## Density of states near the Fermi level and work function across films that contain silver

Using Quantum ESPRESSO 7.5 with PBE+D3(BJ), we computed the density of states near the Fermi level and work function of 7 films that contain silver. The table summarizes the results. The structures had been relaxed beforehand with PBEsol.

```
crystal         crystal structure                     film  DOS within 0.2 eV of the Fermi level (states/eV per atom)  work function (eV)
LiAg2(001)                      –  14 Å, Ag at the surface                                                       0.30                3.96
Ag3Sb(100)                   Pmmn                   12.0 Å                                                       0.27                4.42
InAgTeS(11-20)                R3m                    5.9 Å                                                       0.62                4.69
Al2CuAg(110)                 P4mm                    9.9 Å                                                       0.44                4.36
Li2Ag3Au(001)                   –  14 Å, Au at the surface                                                       0.28                4.03
Li2CdAg3(001)                   –  14 Å, Cd at the surface                                                       0.38                4.02
Li2CuAg3(001)                   –  14 Å, Cu at the surface                                                       0.30                3.74
```

For these crystals, knowing the density of states near the Fermi level says little about the work function.